I calculated the Young's modulus and volume per atom for 11 crystals of space group Cmmm with PET-OMAD-S, using UPET, and list the results below. Note on the table: the mean atomic mass is taken from the formula and is not a calculated quantity.

| crystal | Young's modulus (GPa) | volume per atom (Å³) | mean atomic mass (u) |
|---|---|---|---|
| Si2GeSnO8 | 359.1 | 9.27 | 31.3 |
| TaMo3C4 | 358.4 | 10.37 | 64.6 |
| ZrHf2TiN4 | 362.4 | 10.98 | 69.0 |
| ScAlIn2N4 | 274.7 | 11.24 | 44.7 |
| NbWO4 | 300.4 | 11.33 | 56.8 |
| WSiGe | 366.9 | 14.14 | 94.9 |
| Ti4Al3Ga | 158.1 | 15.58 | 42.8 |
| Ca4ZnCdN4 | 104.2 | 16.19 | 39.4 |
| Hf2AlGa | 163.9 | 18.11 | 113.4 |
| Ta2MoS8 | 81.1 | 24.74 | 64.9 |
| W2MoSe9 | 65.1 | 31.42 | 97.9 |

Where the Young's modulus is higher, the volume per atom tends to be smaller. The tendency does not hold for WSiGe and TaMo3C4. Although WSiGe has the higher Young's modulus, 366.9 GPa compared with 358.4 GPa, its volume per atom of 14.14 Å³ is larger than the 10.37 Å³ of TaMo3C4.